Using the unnamed code at the r2SCAN level, the substitution energy, distance to the site's neighbours and maximum atomic spin moment were computed for 16 point defects in crystals that contain germanium, and the table below reports them.

\begin{tabular}{lrrrrr}
\hline
crystal & crystal structure & defect & substitution energy (eV) & mean distance to neighbours (Å) & max. spin moment of an atom (μB) \\
\hline
Si3GeO8 & C2 & B-doped, cell of 48 atoms & 4.54 & 1.4604 & 0.268 \\
Mg2GeO4 & spinel & B-doped, cell of 56 atoms & 2.66 & 1.5329 & 0.177 \\
Cu2GeO4 & I4\_1/amd & Si-doped, cell of 28 atoms & -3.33 & 1.6482 & 0.690 \\
Si5GeN8 & Pm & C-doped, cell of 42 atoms & 3.41 & 1.8127 & 0.402 \\
Ge3N4 & P31c & V-doped, cell of 28 atoms & -1.18 & 1.8584 & 0.804 \\
Si3Ge2SnN8 & Pm & Al-doped, cell of 42 atoms & 0.67 & 1.8933 & 0.225 \\
SiGe5N8 & Cc & C-doped, cell of 28 atoms & 2.82 & 1.8990 & 0.474 \\
SiGeSnN4 & P2\_1/m & Ga-doped, cell of 28 atoms & -0.28 & 1.9198 & 0.249 \\
GeO2 & rutile & Li-doped, cell of 24 atoms & 6.25 & 1.9680 & 0.372 \\
Ge2SnO6 & C2 & Ag-doped, cell of 36 atoms & 7.78 & 2.0136 & 0.320 \\
MgGeO3 & R-3 & Mn-doped, cell of 40 atoms & 2.35 & 2.1635 & 4.275 \\
CdGeP2 & I-42d & Co-doped, cell of 32 atoms & 1.17 & 2.1752 & 1.008 \\
ZnGeO3 & Pnma & P-doped, cell of 40 atoms & 6.75 & 2.2700 & 0.345 \\
ZnAg2GeSe4 & I-4 & As-doped, cell of 32 atoms & 1.39 & 2.4785 & 0.258 \\
GeSnSeS3 & P1 & Br-doped, cell of 36 atoms & 0.52 & 2.7320 & 0.158 \\
FeGe2 & I4/mcm & Sn-doped, cell of 24 atoms & 0.31 & 2.9704 & 2.161 \\
\hline
\end{tabular}

Among all entries, Ag-doped Ge2SnO6 shows the highest substitution energy and Si-doped Cu2GeO4 the lowest substitution energy, with values of 7.78 eV and -3.33 eV respectively. The values for maximum atomic spin moment and substitution energy appear unrelated in this table. The 7 crystals that contain oxygen have a mean substitution energy of 3.86 eV, while the remaining crystals average 0.98 eV.